**Table of density, volume per atom and net spin moment per atom for crystals that contain silver**

The table lists the density, volume per atom and net spin moment per atom of 10 crystals that contain silver. All values were calculated with PBE in Quantum ESPRESSO 7.5.

| crystal | density (g/cm³) | volume per atom (Å³) | net moment per atom (μB) |
|---|---|---|---|
| Co3Ag (Cu3Au type) | 9.354 | 12.6 | 1.31 |
| MnAgAs (P4/nmm) | 7.528 | 17.5 | 0.00 |
| TiAg3 (I4/mmm) | 8.867 | 17.4 | 0.00 |
| CrAgO2 (R-3m) | 6.472 | 12.3 | 0.75 |
| Co2Cu2Ag (R3m) | 9.128 | 12.8 | 0.70 |
| Co3Ag3Au2Sn4 (P2/m) | 10.737 | 17.6 | 0.21 |
| InCo3AgBi (P-6m2) | 10.263 | 16.4 | 0.59 |
| Mn9AgIr2N3 (P-3m1) | 9.343 | 12.2 | 1.89 |
| CoAg (P4/nmm) | 9.552 | 14.5 | 0.88 |
| CrAgS2 (R3m) | 5.021 | 18.5 | 0.75 |

CrAgO2 and Mn9AgIr2N3 have nearly the same volume per atom, 12.3 Å³ and 12.2 Å³. Their net spin moment per atom differs clearly, with 0.75 μB against 1.89 μB. The table shows a tendency. The net spin moment per atom mostly falls as the volume per atom grows. Compare CrAgS2 with TiAg3. The volume per atom is larger for CrAgS2 (18.5 Å³ against 17.4 Å³). The net spin moment per atom is larger for CrAgS2 (0.75 μB against 0.00 μB). This runs against the tendency.